**Maximum shift of a host atom and outward shift of the neighbours for a set of point defects in crystals that contain zinc**

We report the maximum shift of a host atom and outward shift of the neighbours of 14 point defects in crystals that contain zinc, calculated at the MACE-MPA-0 level with MACE.

\begin{tabular}{lrrrr}
\hline
crystal & crystal structure & defect & max. shift of a host atom (Å) & mean outward shift of neighbours (Å) \\
\hline
ZnS & Imm2 & Zn vacancy, +0.75\% biaxial strain in the (110) plane, cell of 31 atoms & 0.1 & -0.109 \\
Sc2ZnSiO6 & P2\_1/c & Zn vacancy, cell of 39 atoms & 0.3 & 0.070 \\
ZnTe & zinc blende & Zn-on-Te antisite, cell of 32 atoms & 0.0 & 0.034 \\
ZnGeN2 & R3m & Zn vacancy, cell of 27 atoms & 0.1 & 0.036 \\
Ba2ZnO3 & C2/c & O vacancy (site 3 of 4), cell of 23 atoms & 0.3 & -0.253 \\
MgZn5O6 & P3m1 & O vacancy (site 2 of 6), cell of 35 atoms & 0.3 & -0.245 \\
MgZn3Te4 & P-43m & Zn-on-Mg antisite, cell of 32 atoms & 0.1 & -0.103 \\
ZnGa2O4 & spinel & Ga vacancy, cell of 27 atoms & 0.2 & 0.185 \\
ZnCdO2 & P3m1 & Cd vacancy, cell of 35 atoms & 0.4 & 0.092 \\
MgZnAl4O8 & Cm & O vacancy (site 1 of 8), cell of 27 atoms & 0.2 & -0.026 \\
Zn2CdTe3 & P3m1 & Zn-on-Cd antisite, cell of 24 atoms & 0.2 & -0.135 \\
MnZnPd4 & P2\_1/m & Zn-on-Pd antisite (next to 1 Mn, 8 Pd and 4 Zn), cell of 24 atoms & 0.2 & -0.011 \\
Zn2Sn3O8 & P6\_3mc & Zn vacancy (4-fold site), cell of 25 atoms & 0.1 & 0.109 \\
Zn2GeSnO6 & R3 & Zn-on-Sn antisite, cell of 40 atoms & 0.3 & 0.039 \\
\hline
\end{tabular}

Across these crystals, maximum shift of a host atom does not follow outward shift of the neighbours in any evident way.